Using PBEsol in VASP, we obtain the basal-plane Drude plasma energy and basal-plane product of resistivity and mean free path of 11 crystals of space group I4/mcm. The table below lists the results. The mean atomic mass is given by the formula and is not a calculated result.

<table>
<tr><th>crystal</th><th>basal-plane Drude plasma energy (eV)</th><th>mean atomic mass (u)</th><th>basal-plane product of resistivity and mean free path (×10⁻¹⁶ Ω m²)</th></tr>
<tr><td>Ni2C</td><td>3.22</td><td>43.13</td><td>17.27</td></tr>
<tr><td>Ta2B</td><td>3.84</td><td>124.24</td><td>16.11</td></tr>
<tr><td>Na2Li</td><td>5.44</td><td>17.64</td><td>15.07</td></tr>
<tr><td>Zr2Ga</td><td>3.54</td><td>84.06</td><td>14.53</td></tr>
<tr><td>Zr2Ni</td><td>3.57</td><td>80.38</td><td>11.05</td></tr>
<tr><td>In2Pt</td><td>6.94</td><td>141.57</td><td>10.24</td></tr>
<tr><td>In2Ni</td><td>6.91</td><td>96.11</td><td>9.63</td></tr>
<tr><td>Ni2B</td><td>4.60</td><td>42.73</td><td>9.21</td></tr>
<tr><td>In2Ir</td><td>6.71</td><td>140.62</td><td>8.97</td></tr>
<tr><td>In2Rh</td><td>7.23</td><td>110.85</td><td>8.00</td></tr>
<tr><td>In2Co</td><td>5.91</td><td>96.19</td><td>7.91</td></tr>
</table>

Where the basal-plane Drude plasma energy is higher, the basal-plane product of resistivity and mean free path is mostly smaller. Compared with In2Co, In2Pt has a higher basal-plane Drude plasma energy, 6.94 eV against 5.91 eV, but a basal-plane product of resistivity and mean free path that is larger, 10.24 ×10⁻¹⁶ Ω m² against 7.91 ×10⁻¹⁶ Ω m². Along the series In2Co 7.91 ×10⁻¹⁶ Ω m², In2Rh 8.00 ×10⁻¹⁶ Ω m², In2Ir 8.97 ×10⁻¹⁶ Ω m², in which a single element descends its group, each step raises the basal-plane product of resistivity and mean free path.